### Table of net spin moments per atom for crystals that contain nickel

What follows is a table of net spin moments per atom for 8 crystals that contain nickel, computed with SIESTA at the vdW-DF-C09 level. Structural relaxation was done in a separate, earlier step with r2SCAN, and the values here were computed on the resulting structures. Unlike the other columns, the mean atomic mass is not calculated in these runs. It is derived from the formula alone.

```
crystal              mean atomic mass (u)  net moment per atom (μB)
Fe2Ni (CdI2 type)                    56.8                       1.9
Co2Ni (CdI2 type)                    58.9                       1.3
Ti2FeNiO6 (R3)                       30.6                       0.6
Mn2FeNiO6 (R3)                       32.0                       1.2
Hf2FeNiO6 (R3)                       56.8                       0.6
In3Co3Ni2Pd4 (P3m1)                  88.7                       0.4
Ni2GeO4F2 (Pnma)                     32.4                       0.2
CoNiRu (C2/m)                        72.9                       0.6
```

The net spin moment per atom is largest for Fe2Ni, with 1.9 μB, and smallest for Ni2GeO4F2, with 0.2 μB. There is no evident connection between the mean atomic mass and the net spin moment per atom of the crystals listed here. The mean atomic mass hardly separates Mn2FeNiO6 (32.0 u) from Ni2GeO4F2 (32.4 u), while the net spin moment per atom does: 1.2 μB against 0.2 μB.